Survey of phosphorus-doped crystals with respect to distance to the site's neighbours, substitution energy and change in volume per atom

The table below lists the distance to the site's neighbours, substitution energy and change in volume per atom of 9 phosphorus-doped crystals, calculated with PET-MAD-S 1.6 in UPET.

```json
[
  {"crystal": "YB6", "crystal structure": "Pm-3m", "defect": "P-doped, cell of 56 atoms", "mean distance to neighbours (Å)": 1.86, "substitution energy (eV)": 3.280, "change in volume (%)": 2.478},
  {"crystal": "Zn3BeS4", "crystal structure": "P3m1", "defect": "P-doped, cell of 32 atoms", "mean distance to neighbours (Å)": 2.21, "substitution energy (eV)": 2.594, "change in volume (%)": 0.363},
  {"crystal": "WSiC2", "crystal structure": "P3m1", "defect": "P-doped, cell of 32 atoms", "mean distance to neighbours (Å)": 2.18, "substitution energy (eV)": 0.878, "change in volume (%)": 3.373},
  {"crystal": "PdS", "crystal structure": "P4_2/m", "defect": "P-doped, cell of 32 atoms", "mean distance to neighbours (Å)": 2.31, "substitution energy (eV)": 0.652, "change in volume (%)": -0.007},
  {"crystal": "GaIn3GeTe5", "crystal structure": "Imm2", "defect": "P-doped, cell of 30 atoms", "mean distance to neighbours (Å)": 2.71, "substitution energy (eV)": 0.597, "change in volume (%)": -2.099},
  {"crystal": "GeSn7", "crystal structure": "P-43m", "defect": "P-doped, cell of 32 atoms", "mean distance to neighbours (Å)": 2.68, "substitution energy (eV)": 0.244, "change in volume (%)": -0.105},
  {"crystal": "Si7Ge3", "crystal structure": "C2", "defect": "P-doped, cell of 30 atoms", "mean distance to neighbours (Å)": 2.34, "substitution energy (eV)": 0.054, "change in volume (%)": -1.056},
  {"crystal": "Si7Ge", "crystal structure": "Pm", "defect": "P-doped, cell of 32 atoms", "mean distance to neighbours (Å)": 2.36, "substitution energy (eV)": -0.043, "change in volume (%)": -0.612},
  {"crystal": "ZrTe", "crystal structure": "WC type", "defect": "P-doped, cell of 36 atoms", "mean distance to neighbours (Å)": 2.75, "substitution energy (eV)": -0.504, "change in volume (%)": -1.149}
]
```

A larger distance to the site's neighbours mostly goes together with a smaller change in volume per atom in this table. One departure from the trend concerns P-doped GeSn7 and P-doped Si7Ge3. With a distance to the site's neighbours of 2.68 Å, P-doped GeSn7 lies above P-doped Si7Ge3 at 2.34 Å, but its change in volume per atom, −0.105 %, is larger than that of P-doped Si7Ge3, −1.056 %. Among the crystals in the table, 4 contain germanium. Their mean change in volume per atom is −0.968 %, while that of the rest is 1.012 %.